Computed bulk modulus and effective electron mass for crystals of space group Cm that contain arsenic

Using VASP 6.6.1 at the PBEsol level, I obtained the bulk modulus and effective electron mass for 15 crystals of space group Cm that contain arsenic, as tabulated below.

```
crystal	bulk modulus (GPa)	electron mass (mₑ)
Al2InAs2P	70.79	0.33
Al2GaSb2As	58.50	0.18
Al6SbAs4P	71.68	0.16
Al6Sb3AsP2	64.04	0.13
Al4SbAs3	66.02	0.12
Al3InSbAs3	62.95	0.10
GaAlAs2	71.08	0.07
Al3GaInAs5	67.95	0.07
Al2GaIn3As3P3	68.82	0.07
Ga2InAsP2	73.11	0.06
Ga5As3P2	75.30	0.06
Al2GaIn2As5	64.50	0.04
Al2Ga3Sb4As	55.66	0.04
Al2Ga3Sb3As2	58.82	0.04
In6AsP5	66.33	0.03
```

Within this table, the effective electron mass and the bulk modulus appear to be unrelated. Ga5As3P2 shows the highest bulk modulus in the table, 75.30 GPa, while Al2Ga3Sb4As shows the lowest, 55.66 GPa. The mean bulk modulus is 62.52 GPa for the 7 crystals that contain antimony and 69.73 GPa for those that do not.